Crystals that contain gallium: elastic constant C12, Young's modulus and elastic constant C33

MACE-MPA-0 calculations in MACE 0.3.16 supplied the elastic constant C12, Young's modulus and elastic constant C33 of the 11 crystals that contain gallium in the following table. Mean atomic masses were obtained from the formulae rather than computed.

```
crystal      structure  mean atomic mass (u)  C12 (GPa)  Young's modulus (GPa)  C33 (GPa)
Al3GaSe6            R3                  62.4       56.6                   67.5     114.98
Sc2AlGaN4       P4/mmm                  30.3       71.7                  306.8     286.95
Sc2GaN3          P-3m1                  33.6      130.1                  289.6     406.45
GdGaO3             R3c                  55.0      147.4                  153.6     112.97
LiGaSe2          I-42d                  58.7       18.6                   44.4      50.66
Al2GaIn4Sb7        R3m                 102.5       29.8                   51.7      83.71
HfGaNi2As         I4mm                  88.1      134.5                  109.2     214.76
GaInO3             R3c                  46.5      143.6                  187.4     229.12
GaFe3Co4        P4/mmm                  59.1       77.2                  270.3     285.35
Ga6As5P           P3m1                  68.7       51.7                   88.7     150.37
LiGa4Fe6          R-3m                  56.4       92.4                  130.3     243.42
```

Sorting the table by elastic constant C33 shows the Young's modulus increasing for the most part. The tendency fails for HfGaNi2As relative to GdGaO3: the elastic constant C33 is higher for HfGaNi2As (214.76 GPa, as against 112.97 GPa), whereas the Young's modulus is lower (109.2 GPa, as against 153.6 GPa). Sc2GaN3 shows the highest elastic constant C33 in the table (406.45 GPa), LiGaSe2 the lowest (50.66 GPa). These results do not indicate which of the crystals can be prepared. Some of them have so far existed only on paper.